## Computed densities of states near the Fermi level for a set of crystals of space group Imm2

The densities of states near the Fermi level given below for 14 crystals of space group Imm2 were obtained from r2SCAN calculations performed with VASP. Unlike the other columns, the mean atomic mass is obtained from the formula alone and not from the calculations.

| crystal | DOS within 0.2 eV of the Fermi level (states/eV per atom) | mean atomic mass (u) |
|---|---|---|
| KAlRu2O6 | 0.576 | 36.4 |
| ZrTiNbN3 | 0.377 | 45.7 |
| TiMoP2 | 0.203 | 51.4 |
| TiTaVB3 | 0.259 | 52.0 |
| HfTi2CN2 | 0.360 | 52.4 |
| ZrHfTi2NbN5 | 0.402 | 52.8 |
| Nb2CN | 0.517 | 53.0 |
| Si4Ge4SnC | 0.084 | 53.4 |
| NiPdIrSi6 | 0.163 | 58.4 |
| TiNb3N2 | 0.664 | 59.1 |
| TiTaVSi3 | 0.644 | 60.7 |
| Ti2Ta2NbC5 | 0.312 | 61.1 |
| GeSnC | 0.304 | 67.8 |
| HfWMoN3 | 0.502 | 83.4 |

Within this set, the density of states near the Fermi level shows no systematic dependence on the mean atomic mass. With a mean atomic mass of 53.0 u for Nb2CN and 53.4 u for Si4Ge4SnC, the two crystals are almost equal in this respect, but the density of states near the Fermi level is 0.517 states/eV per atom for Nb2CN and 0.084 states/eV per atom for Si4Ge4SnC.